Crystals that contain rubidium: shear modulus and density

The table lists the shear modulus and density of 9 crystals that contain rubidium. All values were calculated with PBEsol in Quantum ESPRESSO.

| crystal | structure | shear modulus (GPa) | density (g/cm³) |
|---|---|---|---|
| CsRbSb2O6 | Fm-3m | 97.1 | 6.75 |
| RbCuF3 | cubic perovskite | 34.7 | 5.13 |
| Rb2MgC2O6 | R-3m | 24.4 | 3.66 |
| Rb2MgF4 | I4/mmm | 22.7 | 3.99 |
| Rb2KTaO8 | I-42m | 13.4 | 4.52 |
| Rb2KAuO | P4/mmm | 11.1 | 4.53 |
| Rb3KBr4 | Pm-3m | 7.2 | 3.29 |
| Rb4I3F | Pm-3m | 6.0 | 3.46 |
| Rb4I3Br | Pm-3m | 5.6 | 3.57 |

Crystals with a higher density mostly have a higher shear modulus as well. An exception is Rb2KAuO. Its density of 4.53 g/cm³ is higher than the 3.66 g/cm³ of Rb2MgC2O6. Its shear modulus of 11.1 GPa is lower than the 24.4 GPa of Rb2MgC2O6. The shear modulus ranges from 5.6 GPa for Rb4I3Br to 97.1 GPa for CsRbSb2O6.